For 13 crystals of space group P-4m2, we calculated the volume per atom and lattice parameter c with rVV10, using VASP 6.6.1, and gathered the results in the table.

```
crystal   volume per atom (Å³)   c (Å)
ZnCoS2                    19.1  4.8807
RuW7                      16.5  5.1078
HfSiGe2                   25.8  6.2476
Pb2TeO                    27.7  4.2417
HfTiN2F2                  11.0  5.1037
NbW7                      17.0  5.1297
Pb2SO                     23.7  4.1867
W7Mo                      16.8  5.1002
Pb2SeO                    25.1  4.1554
Zn2SeS                    22.1  5.6082
TaSiGe2                   24.5  6.1356
ZrHfN2F2                  11.8  5.2115
TaW7                      17.0  5.1442
```

Knowing the lattice parameter c of a crystal here tells you little about its volume per atom. No crystal in the table exceeds the volume per atom of Pb2TeO, at 27.7 Å³, and none falls below that of HfTiN2F2, at 11.0 Å³. The series Pb2SO 23.7 Å³, Pb2SeO 25.1 Å³, Pb2TeO 27.7 Å³ changes just one element, moving down a group, and the volume per atom increases at every step.